Below are the work function and density of states near the Fermi level of 6 films that contain ruthenium. All values were calculated with vdW-DF in SIESTA 5.4.2. All structures had first been relaxed with PBEsol.

```json
[
  {"crystal": "CoNiRu(010)", "crystal structure": "P2_1/m", "film": "6.4 Å", "work function (eV)": 4.18, "DOS within 0.2 eV of the Fermi level (states/eV per atom)": 1.538},
  {"crystal": "CoRu(0001)", "crystal structure": "–", "film": "8 Å, Co at the surface", "work function (eV)": 4.25, "DOS within 0.2 eV of the Fermi level (states/eV per atom)": 1.369},
  {"crystal": "FeRu(0001)", "crystal structure": "–", "film": "8 Å, Fe at the surface", "work function (eV)": 4.23, "DOS within 0.2 eV of the Fermi level (states/eV per atom)": 1.348},
  {"crystal": "Ir3Ru2(001)", "crystal structure": "–", "film": "10 Å, Ru at the surface", "work function (eV)": 4.78, "DOS within 0.2 eV of the Fermi level (states/eV per atom)": 1.190},
  {"crystal": "IrRu(0001)", "crystal structure": "–", "film": "8 Å, Ir at the surface", "work function (eV)": 5.00, "DOS within 0.2 eV of the Fermi level (states/eV per atom)": 0.906},
  {"crystal": "RuOsB4(110)", "crystal structure": "Pmm2", "film": "4.9 Å", "work function (eV)": 5.26, "DOS within 0.2 eV of the Fermi level (states/eV per atom)": 0.393}
]
```

As a tendency, crystals with a higher density of states near the Fermi level showed a smaller work function. One exception was CoRu(0001): its density of states near the Fermi level was higher than that of FeRu(0001) (1.369 states/eV per atom against 1.348 states/eV per atom), yet its work function was larger (4.25 eV against 4.23 eV). RuOsB4(110) had the largest work function, 5.26 eV, and CoNiRu(010) the smallest, 4.18 eV.